# Change in volume per atom and distance to the site's neighbours in point defects in crystals that contain gallium

Here we look at 9 point defects in crystals that contain gallium. The table shows their change in volume per atom and distance to the site's neighbours. We calculated these values with PET-OMat-S, using UPET 0.3.1.

```
crystal      crystal structure                                                              defect  change in volume (%)  mean distance to neighbours (Å)
AlGa2In5Sb8               Amm2                                                              20% Sn                  1.37                           2.9057
Ga3In2Sb5                  R3m                                          Ge-doped, cell of 30 atoms                 −0.83                           2.7206
MnGaGe                  P4/nmm                                                              25% Ti                  4.53                           2.7131
GaAlP2                     R3m                                          Cd-doped, cell of 28 atoms                  1.66                           2.5673
AlGa5Sb3P3                P3m1                                                              20% Ge                  1.23                           2.5349
Ga2In3N5                   R3m                                          Si-doped, cell of 30 atoms                  4.25                           2.4716
AlGaIn2P4                 P3m1                                          Ge-doped, cell of 32 atoms                  0.40                           2.4546
Ga3AlN4                   P3m1  Pb-doped, +3% biaxial strain in the (0001) plane, cell of 32 atoms                  1.97                           2.1981
Ti2GaC                P6_3/mmc                                           N-doped, cell of 32 atoms                 −0.65                           2.1037
```

We looked for a connection between the distance to the site's neighbours and the change in volume per atom. In this table, none is clearly visible. Compare Si-doped Ga2In3N5 and Ge-doped AlGaIn2P4. Their distance to the site's neighbours is almost the same, 2.4716 Å and 2.4546 Å. Their change in volume per atom is clearly different, 4.25 % and 0.40 %.